## Calculated mean nearest-neighbour distance and density of crystals of space group P2/m

For 10 crystals of space group P2/m, the table gives mean nearest-neighbour distance and density. The values come from PBEsol calculations that I run in GPAW. I include the mean atomic mass for comparison, but it comes straight from the formula, not from the calculations.

| crystal | mean nearest-neighbour distance (Å) | density (g/cm³) | mean atomic mass (u) |
|---|---|---|---|
| Pb8Se5S3 | 3.00 | 8.2 | 134.3 |
| Pb3SeS2 | 2.96 | 8.0 | 127.4 |
| Si5Sn | 2.39 | 3.3 | 43.2 |
| BaLaSi4 | 2.64 | 4.7 | 64.8 |
| ScInTe2Se | 2.83 | 6.2 | 98.8 |
| MnCr3Se4 | 2.57 | 6.6 | 65.9 |
| Ge3SeS2 | 2.69 | 5.0 | 60.2 |
| Ti3TaAl6Ni2 | 2.56 | 5.7 | 50.3 |
| Sn3SeS2 | 2.89 | 5.6 | 83.2 |
| ScAg2BiS4 | 2.66 | 6.2 | 74.7 |

I see a tendency for the mean atomic mass to be higher in crystals whose mean nearest-neighbour distance is larger. Ge3SeS2 and MnCr3Se4 go against this: Ge3SeS2 has the larger mean nearest-neighbour distance (2.69 Å against 2.57 Å), yet its mean atomic mass is lower, 60.2 u against 65.9 u. Take Ge3SeS2 2.69 Å, Sn3SeS2 2.89 Å, Pb3SeS2 2.96 Å: one element moves down its group, and each step raises the mean nearest-neighbour distance.